**Calculated mean nearest-neighbour distance and surface energy of films with (110) faces that contain copper**

For 7 films with (110) faces that contain copper, we report the mean nearest-neighbour distance and surface energy as obtained from calculations with MACE-MPA-0, run in MACE 0.3.16.

```json
[
  {"crystal": "Zr2Cu(110)", "crystal structure": "I4/mmm", "film": "6.8 Å", "mean nearest-neighbour distance (Å)": 2.7997, "surface energy (J/m²)": 1.59},
  {"crystal": "Al3NiCuIr(110)", "crystal structure": "P4mm", "film": "4.2 Å", "mean nearest-neighbour distance (Å)": 2.4903, "surface energy (J/m²)": 1.47},
  {"crystal": "Cu(110)", "crystal structure": "fcc", "film": "6.3 Å", "mean nearest-neighbour distance (Å)": 2.4903, "surface energy (J/m²)": 1.51},
  {"crystal": "CoCu2(110)", "crystal structure": "I4/mmm", "film": "5.2 Å", "mean nearest-neighbour distance (Å)": 2.4714, "surface energy (J/m²)": 1.68},
  {"crystal": "InCuSe2(110)", "crystal structure": "I-42d", "film": "4.1 Å", "mean nearest-neighbour distance (Å)": 2.4318, "surface energy (J/m²)": 0.32},
  {"crystal": "TiCoCu2(110)", "crystal structure": "Pmmm", "film": "8.7 Å", "mean nearest-neighbour distance (Å)": 2.4296, "surface energy (J/m²)": 1.43},
  {"crystal": "NiCu(110)", "crystal structure": "C2/m", "film": "7.1 Å", "mean nearest-neighbour distance (Å)": 2.3962, "surface energy (J/m²)": 2.06}
]
```

Among the crystals listed, the highest surface energy belongs to NiCu(110) (2.06 J/m²) and the lowest surface energy to InCuSe2(110) (0.32 J/m²). The surface energies do not follow the mean nearest-neighbour distances in any clear way across this set. InCuSe2(110) and TiCoCu2(110) have nearly the same mean nearest-neighbour distance, 2.4318 Å and 2.4296 Å, but clearly different surface energies, 0.32 J/m² and 1.43 J/m².